The table lists the effective electron mass and minimum direct gap of 6 crystals that contain zinc, calculated with PBE+U in Quantum ESPRESSO. Atomic positions and cell parameters were taken from earlier relaxations with PBEsol. Mean atomic masses were computed from the formula of each crystal and are not results of the calculations.

```
crystal    structure  electron mass (mₑ)  minimum direct gap (eV)  mean atomic mass (u)
InGaZnO4         R3m               0.205                     1.66                  44.8
MgZn2Se3       I-4m2               0.134                     1.80                  65.3
MgZn2O3        I-4m2               0.248                     1.93                  33.8
MgZnSn2O6         R3               0.246                     2.37                  42.3
ScZnAlO4         R3m               0.414                     3.65                  28.8
HfZnO3           R3c               0.401                     3.90                  58.4
```

The largest minimum direct gap in the table is found for HfZnO3, with 3.90 eV. The smallest minimum direct gap is that of InGaZnO4, with 1.66 eV. For most pairs of crystals in the table, the one with the larger effective electron mass also has the larger minimum direct gap. InGaZnO4 and MgZn2Se3 do not follow this trend. InGaZnO4 has the larger effective electron mass (0.205 mₑ against 0.134 mₑ), but its minimum direct gap is smaller (1.66 eV against 1.80 eV).